Crystals that contain aluminium and their calculated formation energy, mean nearest-neighbour distance and density

Gathered in the table are 8 crystals that contain aluminium, together with their formation energy, mean nearest-neighbour distance and density as calculated with UPET using PET-OMat-S. The mean atomic mass given in the table is not a calculated result but follows directly from the chemical formula.

```
crystal,formation energy (eV/atom),mean atomic mass (u),mean nearest-neighbour distance (Å),density (g/cm³)
TiTaAl9Ni (Fmm2),-0.261,44.20,2.70,4.7
Al3In3SbAs2P3 (P31m),-0.276,65.83,2.53,4.2
Al9Pt2 (P2_1/c),-0.476,57.55,2.57,5.7
Al3Ni5 (Cmmm),-0.569,46.80,2.45,6.7
Al3Co2Ni (P-3m1),-0.600,42.92,2.47,6.0
Al8CoNiRh2Ru4 (Cmmm),-0.763,58.97,2.55,7.4
Al2TeS2 (I4_1md),-0.885,49.14,2.35,3.1
Y2Sc3AlN6 (Cm),-1.672,35.31,2.17,4.8
```

Al2TeS2 has the lowest density in the table, 3.1 g/cm³, whereas that of Al8CoNiRh2Ru4, 7.4 g/cm³, is the highest. Across the table, the mean nearest-neighbour distance and the density appear largely unrelated.

Those 4 crystals in the table that contain nickel show a mean density of 6.2 g/cm³, the rest one of 4.5 g/cm³. A similar mean nearest-neighbour distance does not guarantee a similar density: Al3In3SbAs2P3 and Al8CoNiRh2Ru4, with 2.53 Å and 2.55 Å, have densities of 4.2 g/cm³ and 7.4 g/cm³.